**The elastic constant C44, band gap and lattice parameter a of crystals of space group P6_3mc**

This table gives calculated values of the elastic constant C44, band gap and lattice parameter a for 9 crystals of space group P6_3mc. The calculations were carried out with PBE+D3(BJ) in VASP 6.6.1. It is common for PBE+D3(BJ) to give band gaps smaller than those measured.

```
crystal	C44 (GPa)	band gap (eV)	a (Å)
HfSe2	8	0.4	3.7165
ZrS2	8	0.8	3.6381
Al2SeS	9	1.2	3.6361
ReTeS	22	0.0	3.2368
MoTeSe	27	0.6	3.3860
SnO2	20	1.6	3.2317
SnSe2	12	0.2	3.8390
SnS2	11	1.1	3.6661
NaCdP	8	0.2	4.3344
```

No simple trend appears in the series SnO2 20 GPa, SnS2 11 GPa, SnSe2 12 GPa. A single element moves down its group, yet the elastic constant C44 goes up at some steps and down at others. Crystals with a larger lattice parameter a tend to have a lower elastic constant C44, although the relation is not strict. A case that does not fit is that of SnSe2 and ZrS2. The lattice parameter a is 3.8390 Å for SnSe2 and 3.6381 Å for ZrS2, and the elastic constant C44 is 12 GPa and 8 GPa, so the crystal with the larger lattice parameter a here has the higher elastic constant C44. MoTeSe and SnO2 also do not follow the tendency. Of the two, MoTeSe has the larger lattice parameter a, 3.3860 Å against 3.2317 Å. Its elastic constant C44, however, is higher, at 27 GPa against 20 GPa for SnO2.